7 point defects in crystals that contain silicon, maximum shift of a host atom and outward shift of the neighbours. All values calculated with PBEsol in VASP 6.6.1.

```
crystal    crystal structure                                                             defect  max. shift of a host atom (Å)  mean outward shift of neighbours (Å)
Zr2SiGeO8              P-4m2                                       Zr vacancy, cell of 23 atoms                            0.4                                 -0.03
TiPdSi2               Pmn2_1                                Pd-on-Ti antisite, cell of 32 atoms                            0.1                                 -0.01
Ru4Si3Ge                  R3  Ge-on-Ru antisite (next to 1 Ge, 6 Ru and 6 Si), cell of 32 atoms                            0.2                                  0.02
SiO2                P4_2/mnm                                       Si vacancy, cell of 23 atoms                            0.1                                  0.11
TaSiC2                P6_3mc                                Ta-on-Si antisite, cell of 32 atoms                            0.1                                  0.12
Si2GeSnO8               Cmmm                                       Si vacancy, cell of 23 atoms                            0.3                                  0.16
MoSiC2                 P-4m2                                       Si vacancy, cell of 31 atoms                            0.4                                  0.39
```

Of the crystals listed, the Si vacancy in MoSiC2 has the largest outward shift of the neighbours and the Zr vacancy in Zr2SiGeO8 the smallest. For these crystals, outward shift of the neighbours and maximum shift of a host atom are not related in any evident way.